# Films that contain oxygen compared by band gap, electron affinity and ionisation energy

Using r2SCAN+D4 in VASP, we obtained the band gap, electron affinity and ionisation energy of 7 films that contain oxygen. The table shows them. Structural relaxation was done separately, with PBE.

```
crystal,crystal structure,film,band gap (eV),electron affinity (eV),ionisation energy (eV)
SiO2(0001),P3_221,11.0 Å,4.2,4.51,8.730
LaCuSO(100),P4/nmm,8.0 Å,1.9,2.19,4.064
CdO(110),zinc blende,5.5 Å,1.1,4.68,5.743
Al2O3(0001),R-3c,8.8 Å,5.5,1.46,6.937
MgO(110),zinc blende,4.9 Å,3.0,2.45,5.463
Mg3ZnO4(11-20),P3m1,6.6 Å,2.8,2.89,5.734
Li2SO4(001),P2_1/c,8.0 Å,6.5,0.89,7.357
```

The band gap largely runs against the electron affinity. Crystals with a larger electron affinity mostly show a smaller band gap. Compare SiO2(0001) with LaCuSO(100). The electron affinity of SiO2(0001) is larger, at 4.51 eV against 2.19 eV. But its band gap is larger, at 4.2 eV against 1.9 eV. The largest band gap in the table belongs to Li2SO4(001) (6.5 eV). The smallest band gap belongs to CdO(110) (1.1 eV).